## The volume per atom and density of crystals of space group Pa-3

For 10 crystals of space group Pa-3, the table gives the volume per atom and density as calculated with r2SCAN. The calculations were run in VASP. The mean atomic mass follows from the formula of each crystal, so it is known before any calculation is run.

| crystal | mean atomic mass (u) | volume per atom (Å³) | density (g/cm³) |
|---|---|---|---|
| ZnS2 | 43 | 17.55 | 4.1 |
| FeS2 | 40 | 13.14 | 5.1 |
| ZnO2 | 32 | 9.68 | 5.6 |
| ZnSe2 | 74 | 20.91 | 5.9 |
| CdO2 | 48 | 12.60 | 6.3 |
| SnO2 | 50 | 11.10 | 7.5 |
| PdSb2 | 117 | 23.11 | 8.4 |
| AuSb2 | 147 | 25.40 | 9.6 |
| PtAs2 | 115 | 18.08 | 10.6 |
| PtSb2 | 146 | 22.92 | 10.6 |

- As a general tendency, the mean atomic mass and the volume per atom rise together: crystals whose mean atomic mass is higher usually have a larger volume per atom.
- ZnS2 and SnO2 are one counterexample. The mean atomic mass of SnO2 (50 u) is higher than that of ZnS2 (43 u), but the volume per atom of SnO2 (11.10 Å³) is smaller than that of ZnS2 (17.55 Å³).
- The volume per atom increases at each step of the series ZnO2 9.68 Å³, ZnS2 17.55 Å³, ZnSe2 20.91 Å³. In this series, one element moves down a group while the rest stay the same.
- Taken together, the 3 crystals in the table that contain antimony have a mean volume per atom of 23.81 Å³. For the other crystals, the mean is 14.72 Å³.
- The two ends of the volume per atom column are AuSb2, whose value of 25.40 Å³ is the largest, and ZnO2, whose value of 9.68 Å³ is the smallest.